Table of computed maximum atomic spin moment and gap between filled and empty levels for point defects in crystals that contain tin

Calculations with r2SCAN in the unnamed code provided the maximum atomic spin moment and gap between filled and empty levels of the 6 point defects in crystals that contain tin collected in the following table.

```
crystal,crystal structure,defect,max. spin moment of an atom (μB),gap between filled and empty levels (eV)
CdSnO3,R-3,"In-doped, cell of 40 atoms",0.1,0.000
Sr2SnO4,Cmce,"Ga-doped, cell of 28 atoms",0.2,0.000
SnPb3O6,R-3,8.33% In,0.0,0.000
HfSn3S8,R-3m,"far pair of P dopants, cell of 48 atoms",0.5,0.486
SnO2,rutile,3.12% P,0.5,0.903
NiSnF6,R-3,"Pt-doped, cell of 32 atoms",1.8,2.190
```

A larger maximum atomic spin moment is, for the most part, accompanied by a larger gap between filled and empty levels.